**The substitution energy and distance to the site's neighbours of point defects in crystals that contain niobium, as calculated**

Here are 18 point defects in crystals that contain niobium with their substitution energy and distance to the site's neighbours, calculated with MACE-MPA-0 using MACE.

| crystal | crystal structure | defect | substitution energy (eV) | mean distance to neighbours (Å) |
|---|---|---|---|---|
| ZrNbN2 | P-6m2 | C-doped, cell of 36 atoms | 1.49 | 2.251 |
| Nb4Co4Sn3Pb | P-43m | Al-doped, cell of 24 atoms | 0.20 | 2.541 |
| Nb6As5P | C2 | Ge-doped, cell of 36 atoms | 0.64 | 2.635 |
| LaNbO4 | I4_1/a | Sr-doped, cell of 24 atoms | 2.86 | 2.608 |
| NbMoAs2 | P-3m1 | Sn-doped, cell of 32 atoms | 1.27 | 2.729 |
| TaNbCN | P3m1 | O-doped, cell of 32 atoms | −1.87 | 2.286 |
| Nb2W2MoS10 | – | Se-doped, sheet, cell of 30 atoms | 0.32 | 2.575 |
| NbAl3 | I4/mmm | Ge-doped, cell of 36 atoms | 0.43 | 2.816 |
| Nb2AlC | P6_3/mmc | Zn-doped, cell of 32 atoms | 0.76 | 3.012 |
| Zr2NbN3 | P-3m1 | B-doped, cell of 24 atoms | 1.69 | 2.325 |
| Nb3Sb | P4_2/mmc | Zr-doped, −2.4% biaxial strain in the (001) plane, cell of 32 atoms | 0.13 | 3.077 |
| TiNbAl10 | P312 | Zn-doped, cell of 36 atoms | 0.42 | 2.826 |
| LiNbO3 | R-3 | Na-doped, cell of 40 atoms | 0.32 | 2.340 |
| NbMoCN | P3m1 | W-doped, cell of 36 atoms | 1.12 | 2.223 |
| TaNbCo6 | Fm-3m | Zr-doped, cell of 32 atoms | 0.47 | 2.633 |
| TiNbAl6 | P4/mmm | Sn-doped, cell of 32 atoms | 1.43 | 2.859 |
| NbAlCo2 | Heusler | Ge-doped, cell of 32 atoms | 0.75 | 2.567 |
| Nb3Al | Pm-3n | W-doped, cell of 32 atoms | 0.06 | 3.005 |

The highest substitution energy belongs to Sr-doped LaNbO4 (2.86 eV), while O-doped TaNbCN has the lowest (−1.87 eV). The substitution energy and the distance to the site's neighbours don't seem to be related in any clear way here.